# Results for formation energy, volume per atom and density of crystals of four elements

Below, 9 crystals of four elements are listed together with their formation energy, volume per atom and density, which were obtained from PBE+D3(BJ) calculations in VASP.

```
crystal	formation energy (eV/atom)	volume per atom (Å³)	density (g/cm³)
HfVW2S8 (Pmm2)	-1.0095	18.0	6.5
ZrTiSn2Se8 (P2/m)	-0.7317	24.3	5.7
ReW3Se4S4 (P3m1)	-0.6123	18.5	8.9
WSnTe3Se (P3m1)	-0.0841	25.4	8.3
Al4AsPN2 (Imm2)	0.3044	19.1	2.6
NbMoSe2S2 (R3m)	-0.9113	18.9	6.0
Ta2WMoS8 (Pmm2)	-1.0575	18.1	6.9
NbWSn2S8 (Cm)	-0.5141	20.5	5.2
In3Sb3SeS8 (Cm)	-0.4890	23.2	5.0
```

A tendency is seen for the formation energy to rise with the volume per atom: a larger volume per atom mostly goes with a higher formation energy. Against the trend, a larger volume per atom is found for ZrTiSn2Se8 than for Al4AsPN2 (24.3 Å³ and 19.1 Å³), whereas the formation energy of ZrTiSn2Se8 is lower: -0.7317 eV/atom, compared with 0.3044 eV/atom.